**Crystals of space group P-6m2: elastic constant C13, elastic constant C11 and elastic constant C12**

We consider here 12 crystals of space group P-6m2, whose elastic constant C13, elastic constant C11 and elastic constant C12 were computed with EAM in LAMMPS and are listed in the table that follows.

| crystal | C13 (GPa) | C11 (GPa) | C12 (GPa) |
|---|---|---|---|
| FePt9 | 193.8 | 383.60 | 247.85 |
| PdPt5 | 193.3 | 384.89 | 242.32 |
| TaCo6W | 144.1 | 128.38 | 387.75 |
| FePd9 | 126.9 | 276.83 | 170.28 |
| CoNiPd2 | 107.5 | 253.01 | 149.29 |
| CoCu2Ag | 84.8 | 165.79 | 112.13 |
| NiAg9 | 71.4 | 159.75 | 95.37 |
| TiTaAg2 | 69.0 | 145.71 | 155.02 |
| Ni2Cu3Ag3 | 67.7 | 144.64 | 158.25 |
| Al7Ag | 57.2 | 138.60 | 76.84 |
| TiTaCu2 | 55.1 | 99.30 | 173.58 |
| Fe9Ni | 52.0 | 156.19 | 128.29 |

Of the crystals in the table, PdPt5 has the highest elastic constant C11, at 384.89 GPa, and TiTaCu2 the lowest, at 99.30 GPa. The elastic constant C13 and the elastic constant C11 broadly rise together: where the one is higher, the other is usually higher as well. Compare TaCo6W with NiAg9: the elastic constant C13 is higher for TaCo6W (144.1 GPa, against 71.4 GPa), whereas the elastic constant C11 is lower (128.38 GPa, against 159.75 GPa). Another case of this kind concerns Ni2Cu3Ag3 and Fe9Ni. Although the elastic constant C13 of Ni2Cu3Ag3 is higher (67.7 GPa, as opposed to 52.0 GPa for Fe9Ni), its elastic constant C11 is lower, namely 144.64 GPa against 156.19 GPa.